This table holds calculated values of the Fermi velocity, lattice parameter a and net spin moment per atom for 6 crystals with the rock-salt structure, obtained with r2SCAN in the unnamed code.

| crystal | mean Fermi velocity (×10⁵ m/s) | a (Å) | net moment per atom (μB) |
|---|---|---|---|
| NdSe | 1.85 | 6.016 | 1.81 |
| NdS | 2.40 | 5.777 | 1.79 |
| CrN | 2.63 | 4.183 | 1.47 |
| NiCl | 3.03 | 4.948 | 0.50 |
| FeO | 3.40 | 4.264 | 2.00 |
| CoH | 4.07 | 3.685 | 0.71 |

Where the Fermi velocity is higher, the lattice parameter a is mostly smaller. NiCl and CrN go against this tendency: NiCl has the higher Fermi velocity (3.03 ×10⁵ m/s against 2.63 ×10⁵ m/s), yet its lattice parameter a is larger (4.948 Å against 4.183 Å). The lattice parameter a is largest for NdSe, at 6.016 Å, and smallest for CoH, at 3.685 Å.